Here are calculated values for 8 crystals that contain carbon, covering minimum direct gaps, obtained with LDA using GPAW. The geometries used here come from an earlier relaxation with PBE. The mean atomic mass in the table is not a calculated result but follows directly from the formula.

| crystal | minimum direct gap (eV) | mean atomic mass (u) |
|---|---|---|
| Si2GeCO8 (P3) | 4.00 | 22.4 |
| Si2SnCO8 (C2) | 2.78 | 26.2 |
| Si5PbC6 (P31m) | 2.51 | 35.0 |
| Si5PbC6 (P3m1) | 0.88 | 35.0 |
| Si2SnC3 (P3m1) | 2.41 | 35.2 |
| Si3Pb2C5 (C2) | 1.97 | 55.9 |
| HfSiC2 (R3m) | 1.20 | 57.6 |
| SnC (zinc blende) | 0.63 | 65.4 |

The minimum direct gap spans from 0.63 eV for SnC up to 4.00 eV for Si2GeCO8. Crystals with a higher mean atomic mass tend to have a smaller minimum direct gap, though the trend is not strict. One pair that goes against the trend is Si3Pb2C5 and Si5PbC6 (P3m1). The mean atomic mass is 55.9 u for Si3Pb2C5 and 35.0 u for Si5PbC6 (P3m1), while the minimum direct gap is 1.97 eV and 0.88 eV, so the minimum direct gap of Si3Pb2C5 is larger despite its higher mean atomic mass. For Si5PbC6 (P3m1) and Si2SnC3 the mean atomic mass is practically the same (35.0 u and 35.2 u), whereas the minimum direct gap comes out at 0.88 eV and 2.41 eV respectively.